## Point defects in crystals that contain beryllium: defect formation energy and maximum shift of a host atom

For 8 point defects in crystals that contain beryllium I computed the defect formation energy and maximum shift of a host atom with SevenNet-0 in SevenNet, and the results are collected in the table below.

| crystal | crystal structure | defect | defect formation energy (eV) | max. shift of a host atom (Å) |
|---|---|---|---|---|
| Be4TeO7 | F-43m | Te vacancy, cell of 47 atoms | 13.742 | 0.03 |
| TiBe12 | I4/mmm | Ti vacancy, cell of 51 atoms | 1.307 | 0.05 |
| Be2SiSnN4 | I-4 | Sn vacancy, cell of 31 atoms | 4.431 | 0.55 |
| KBe2BO3F2 | R32 | B vacancy, cell of 35 atoms | 10.873 | 0.09 |
| ScBe5 | P6/mmm | Be vacancy (6-fold site), cell of 35 atoms | 0.872 | 0.14 |
| LaBeSbO | P4/nmm | Be-on-Sb antisite, cell of 32 atoms | 2.817 | 0.20 |
| MgZn2BeS4 | R3m | Mg vacancy, cell of 31 atoms | 4.835 | 0.18 |
| BeCdSi2P4 | I-4 | Cd vacancy, cell of 31 atoms | 1.675 | 0.36 |

In this table the maximum shift of a host atom and the defect formation energy show no clear relation to each other. Splitting the table, the 3 crystals that contain oxygen come to a mean maximum shift of a host atom of 0.11 Å, and the others to 0.26 Å. Looking at the maximum shift of a host atom, the extremes are the Sn vacancy in Be2SiSnN4 at 0.55 Å and the Te vacancy in Be4TeO7 at 0.03 Å.